For 10 films with (101) faces we calculated the ionisation energy and band gap with PBEsol, using VASP. The results are collected in the table below.

| crystal | crystal structure | film | ionisation energy (eV) | band gap (eV) |
|---|---|---|---|---|
| MgF2(101) | rutile | 12.8 Å | 8.4 | 6.07 |
| ZrGeO4(101) | I4_1/a | 4.4 Å | 7.1 | 3.29 |
| HfO2(101) | P4_2/nmc | 11.7 Å | 6.8 | 4.18 |
| TiO2(101) | P4_2/mnm | 7.4 Å | 6.5 | 1.90 |
| SrAlGaSe4(101) | P4/nbm | 9.6 Å | 5.7 | 1.91 |
| PtS(101) | – | 9 Å, S at the surface | 5.4 | 0.30 |
| BiAsTeO2(101) | – | 8 Å, As at the surface | 5.3 | 0.74 |
| Bi2SO2(101) | I4/mmm | 7.3 Å | 4.9 | 1.99 |
| BaZn2As2(101) | – | 12 Å, As at the surface | 4.4 | 0.34 |
| LaZnPO(101) | P4/nmm | 3.6 Å | 4.0 | 1.79 |

The largest band gap in the table belongs to MgF2(101), and the smallest band gap belongs to PtS(101). The table shows a positive tendency between band gap and ionisation energy. A larger band gap mostly comes with a higher ionisation energy. When LaZnPO(101) and PtS(101) are compared, the tendency is reversed: LaZnPO(101) has the larger band gap, 1.79 eV against 0.30 eV, yet its ionisation energy is lower, 4.0 eV against 5.4 eV.